## Computed formation energy and band gap for crystals of space group P-1 that contain carbon

For 12 crystals of space group P-1 that contain carbon, the formation energy and band gap were calculated with rVV10. The calculations were performed with VASP 6.6.1, and the results are collected in the table. The mean atomic mass depends only on the chemical formula and is therefore not a result of the calculations.

| crystal | mean atomic mass (u) | formation energy (eV/atom) | band gap (eV) |
|---|---|---|---|
| Te3C4N5 | 42 | 0.4995 | 0.00 |
| C4S3N5 | 18 | 0.2563 | 0.00 |
| Te2H16C11 | 14 | -0.0429 | 0.22 |
| FeC2S2N2 | 25 | 0.0505 | 0.33 |
| C8NCl4 | 19 | 0.0166 | 1.09 |
| Te4H6C13 | 29 | 0.2675 | 1.16 |
| H16Se2C11 | 11 | -0.0770 | 1.21 |
| PH2C8SF3 | 15 | -0.3539 | 1.33 |
| H16C11S2 | 7 | -0.1287 | 1.59 |
| SnH22C16Br6N2F2 | 18 | -0.3750 | 1.72 |
| H27SeC17 | 7 | -0.1654 | 2.40 |
| H27C17S | 6 | -0.1840 | 2.55 |

In general, a higher formation energy is accompanied by a smaller band gap. Counter to this tendency, the band gap of Te4H6C13 (1.16 eV) is larger than that of Te2H16C11 (0.22 eV), even though the formation energy of Te4H6C13 is higher (0.2675 eV/atom vs -0.0429 eV/atom). An additional case in which the trend is not obeyed is given by H27SeC17 and PH2C8SF3. Of the two, the higher formation energy is found for H27SeC17, at -0.1654 eV/atom versus -0.3539 eV/atom, while the band gap of H27SeC17 is larger, at 2.40 eV versus 1.33 eV. The formation energy ranges from -0.3750 eV/atom for SnH22C16Br6N2F2 to 0.4995 eV/atom for Te3C4N5. From calculations of this kind it is not apparent whether all of these crystals can be made. Some of them exist only on paper.